# Calculated mean nearest-neighbour distance, band gap and formation energy of crystals of space group I-4

The table below lists the mean nearest-neighbour distance, band gap and formation energy of 17 crystals of space group I-4, which we calculate with PBE in Quantum ESPRESSO.

| crystal | mean nearest-neighbour distance (Å) | band gap (eV) | formation energy (eV/atom) |
|---|---|---|---|
| SrCaW2O8 | 1.9217 | 4.28 | -2.65 |
| TaOsSb2O8 | 1.9640 | 0.00 | -1.40 |
| In2CdTe4 | 2.8513 | 0.82 | -0.38 |
| ZnIn2Te4 | 2.7419 | 0.83 | -0.38 |
| ScAl2InN4 | 1.9730 | 2.45 | -1.03 |
| LuV2BiO8 | 1.8410 | 2.42 | -2.47 |
| NaScW2O8 | 1.9015 | 3.21 | -2.40 |
| Li2ZnSnS4 | 2.3936 | 2.11 | -0.91 |
| La4MgHgSe8 | 2.8570 | 0.51 | -1.57 |
| Ga2CdSe4 | 2.4869 | 1.33 | -0.62 |
| Mg2SiSnN4 | 1.8975 | 2.04 | -0.72 |
| Si5GeN8 | 1.7591 | 3.55 | -0.82 |
| ZnGa2Te4 | 2.6750 | 1.03 | -0.38 |
| Si9Sn | 2.3900 | 0.62 | 0.05 |
| KIn2AgSe4 | 2.7061 | 0.54 | -0.61 |
| CsLiWO4 | 2.0161 | 4.75 | -2.28 |
| Hf2SiGeO8 | 1.7930 | 4.50 | -2.80 |

The mean nearest-neighbour distance ranges from 1.7591 Å for Si5GeN8 to 2.8570 Å for La4MgHgSe8. As a rule, where the band gap is larger, the mean nearest-neighbour distance is smaller. Compare ZnGa2Te4 with TaOsSb2O8: ZnGa2Te4 has the larger band gap, 1.03 eV against 0.00 eV, while its mean nearest-neighbour distance of 2.6750 Å is larger than the 1.9640 Å of TaOsSb2O8. The tendency also fails for CsLiWO4 and LuV2BiO8. CsLiWO4 reaches a larger band gap than LuV2BiO8, 4.75 eV against 2.42 eV, and still ends up with a larger mean nearest-neighbour distance: 2.0161 Å compared with 1.8410 Å.